### Calculated volume per atom and formation energy of crystals of space group P4mm that contain tungsten

Below are 8 crystals of space group P4mm that contain tungsten with their volume per atom and formation energy. The values come from calculations with LDA, run in VASP.

| crystal | volume per atom (Å³) | formation energy (eV/atom) |
|---|---|---|
| WMoO6 | 13.621 | −2.3829 |
| HfW2MoN2 | 12.139 | −0.8966 |
| ZrHfW2N2 | 12.995 | −0.7859 |
| TaNbW2CN3 | 10.235 | −0.7300 |
| Ti2NbAl10W3 | 14.948 | −0.2375 |
| Ti2TaAl10W3 | 14.938 | −0.2105 |
| Ti2Al10W3Mo | 14.760 | −0.2013 |
| TiRu2WN2 | 11.518 | −0.0702 |

Knowing the volume per atom does not help to predict the formation energy in this set. The volume per atom ranges from 10.235 Å³ for TaNbW2CN3 to 14.948 Å³ for Ti2NbAl10W3.